For 8 crystals of space group I4mm, the minimum optical phonon frequency, volume per atom and formation energy were calculated with MACE-MPA-0 using MACE, and the results are collected in the table below.

| crystal | min. optical phonon at Γ (cm⁻¹) | volume per atom (Å³) | formation energy (eV/atom) |
|---|---|---|---|
| TaNbSe5 | -56.02 | 40.505 | -0.27 |
| LaIrSi3 | 103.96 | 18.319 | -0.87 |
| HfGeN2O | 130.48 | 15.529 | -1.24 |
| Ti2Cu3RuW2 | 42.76 | 14.355 | 0.01 |
| CaLaScO4 | -105.47 | 14.343 | -3.41 |
| LaLuMgO4 | -124.94 | 12.728 | -3.25 |
| Y2AlGa2N5 | -337.45 | 12.158 | -0.79 |
| Sc4In2BN7 | -586.18 | 11.662 | -0.83 |

No clear trend links the volume per atom to the formation energy in these results.

Look down the phonon frequencies in the table above. A negative number there stands for an imaginary frequency, and this tells us that the structure is unstable in this form. These results do not show whether each crystal can be made, and a number of them are purely hypothetical.